Here we compare density and birefringence for 12 crystals of space group R-3m that contain oxygen. The values come from calculations with PBE, run in VASP 6.6.1. The mean atomic mass is not a calculated result. It follows from the formula.

| crystal | density (g/cm³) | birefringence, extraordinary less ordinary index | mean atomic mass (u) |
|---|---|---|---|
| AlAuO2 | 9.4 | -0.615 | 64 |
| LaAgO2 | 5.9 | -0.046 | 70 |
| LaCuO2 | 5.3 | -0.104 | 59 |
| NaYO2 | 4.2 | -0.213 | 36 |
| KYO2 | 4.1 | -0.148 | 40 |
| Ca3ZnO4 | 4.0 | -0.039 | 31 |
| Cs2Al2SO3 | 4.0 | 0.053 | 50 |
| K2CdSe2O6 | 3.9 | -0.216 | 40 |
| BaMgC2O6 | 3.7 | -0.196 | 28 |
| K2ZrB2O6 | 3.2 | -0.205 | 26 |
| Cs2Al2S3O | 3.1 | -0.150 | 54 |
| K2CaC2O6 | 2.5 | -0.177 | 22 |

Birefringence spans from -0.615 for AlAuO2 to 0.053 for Cs2Al2SO3. So Cs2Al2SO3 has the highest birefringence and AlAuO2 the lowest birefringence. In this table, mean atomic mass and birefringence show no clear relation.